## Crystals that contain niobium compared by density and volume per atom

The table lists the density and volume per atom of 10 crystals that contain niobium, calculated with WC in SIESTA. The mean atomic mass needs no calculation beyond the formula itself.

| crystal | density (g/cm³) | volume per atom (Å³) | mean atomic mass (u) |
|---|---|---|---|
| TaNbSb4 (P2/c) | 9.298 | 22.6 | 126.82 |
| K2TaNbS6 (P4/mmm) | 4.033 | 22.4 | 54.44 |
| TaNb3Bi2As2 (Pmm2) | 10.583 | 20.2 | 128.43 |
| TaNb3Zn2Ge4Sb2 (I4mm) | 8.540 | 18.2 | 93.71 |
| Ta3NbGe2Se2 (C2) | 11.119 | 17.5 | 117.37 |
| TiNbW2Si4 (Pmm2) | 8.668 | 14.9 | 77.60 |
| HfNb3O8 (C222) | 6.615 | 12.2 | 48.77 |
| TaNb3O8 (C222) | 6.926 | 11.7 | 48.97 |
| HfNbW2C4 (Pmm2) | 12.725 | 11.2 | 85.89 |
| Zr2TiNb2N5 (R-3m) | 7.422 | 10.9 | 48.62 |

- The largest volume per atom belongs to TaNbSb4 (22.6 Å³) and the smallest to Zr2TiNb2N5 (10.9 Å³).
- Where the mean atomic mass is higher, the volume per atom is mostly larger too.
- The tendency does not hold for Ta3NbGe2Se2 and K2TaNbS6. Although Ta3NbGe2Se2 has the higher mean atomic mass of the two (117.37 u, 54.44 u), its volume per atom of 17.5 Å³ is smaller than the 22.4 Å³ of K2TaNbS6.
- Crystals that contain tantalum (6 of them) have an average volume per atom of 18.8 Å³, and the others one of 12.3 Å³.